Computed values of mean nearest-neighbour distance and surface energy for films that contain gallium

The table lists the mean nearest-neighbour distance and surface energy of 9 films that contain gallium, calculated with SevenNet-l3i5 in SevenNet 0.13.0.

| crystal | crystal structure | film | mean nearest-neighbour distance (Å) | surface energy (J/m²) |
|---|---|---|---|---|
| GaPO4(100) | I-4 | 9.9 Å | 1.59 | 0.84 |
| GaAlN2(010) | Cm | 6.3 Å | 1.86 | 1.89 |
| Ga2O3(001) | C2/m | 11.4 Å | 1.87 | 0.97 |
| AlGaO3(11-20) | R3c | 9.8 Å | 1.87 | 1.50 |
| GaN(110) | zinc blende | 7.9 Å | 1.92 | 1.67 |
| GaP(110) | zinc blende | 11.5 Å | 2.35 | 0.68 |
| GaCuSe2(110) | I-42d | 5.9 Å | 2.39 | 0.32 |
| GaIn4As5(11-20) | R3m | 6.4 Å | 2.61 | 0.44 |
| GaInSb2(11-20) | P3m1 | 6.7 Å | 2.70 | 0.30 |

The largest mean nearest-neighbour distance in the table belongs to GaInSb2(11-20), the smallest mean nearest-neighbour distance to GaPO4(100). Crystals with a higher surface energy tend to have a smaller mean nearest-neighbour distance, though not without exception. GaN(110) and GaPO4(100) depart from this pattern. The surface energy is higher for GaN(110) (1.67 J/m²) than for GaPO4(100) (0.84 J/m²), yet the mean nearest-neighbour distance of GaN(110), at 1.92 Å, is larger than the 1.59 Å found for GaPO4(100).